## Crystals that contain tantalum: Young's modulus and Debye temperature

We calculated the Young's modulus and Debye temperature of 13 crystals that contain tantalum with PET-MAD-S 1.6, using UPET 0.3.1, and collected the results in the table below.

<table>
<tr><th>crystal</th><th>structure</th><th>Young's modulus (GPa)</th><th>elastic Debye temperature (K)</th></tr>
<tr><td>TaNbW2Si6Ge2</td><td>Pc</td><td>342</td><td>538</td></tr>
<tr><td>Hf2TaC3</td><td>I4/mmm</td><td>400</td><td>507</td></tr>
<tr><td>TiTaSi2Ge2</td><td>C2</td><td>261</td><td>494</td></tr>
<tr><td>TaWSi2Ge2</td><td>P4mm</td><td>335</td><td>490</td></tr>
<tr><td>Ti2TaGe6</td><td>C222</td><td>209</td><td>423</td></tr>
<tr><td>ZrTa2NbSi2</td><td>Fmm2</td><td>252</td><td>412</td></tr>
<tr><td>Ta2NbWS8</td><td>P2/m</td><td>155</td><td>392</td></tr>
<tr><td>TaNbSi2</td><td>R-3m</td><td>172</td><td>368</td></tr>
<tr><td>HfTaSiC</td><td>R3m</td><td>203</td><td>356</td></tr>
<tr><td>TaMo3</td><td>Fm-3m</td><td>227</td><td>356</td></tr>
<tr><td>Hf3TaSiGe</td><td>Aem2</td><td>225</td><td>340</td></tr>
<tr><td>Ta5W3</td><td>P2/m</td><td>150</td><td>231</td></tr>
<tr><td>TaNb3</td><td>Fm-3m</td><td>49</td><td>164</td></tr>
</table>

Crystals with a higher Young's modulus tend to have a higher Debye temperature as well. Hf3TaSiGe and Ta2NbWS8 go against this. Hf3TaSiGe has the higher Young's modulus (225 GPa against 155 GPa), yet its Debye temperature is lower (340 K against 392 K).

Here is a further case. Ti2TaGe6 has a Young's modulus of 209 GPa and a Debye temperature of 423 K. TaMo3 has a higher Young's modulus of 227 GPa, yet its Debye temperature is lower, at 356 K. Averaged over the 5 crystals that contain germanium, the Debye temperature is 457 K. For the others it is 348 K.

Keep in mind that some of these crystals have only been described on paper. The calculations do not tell us whether all of them can be made.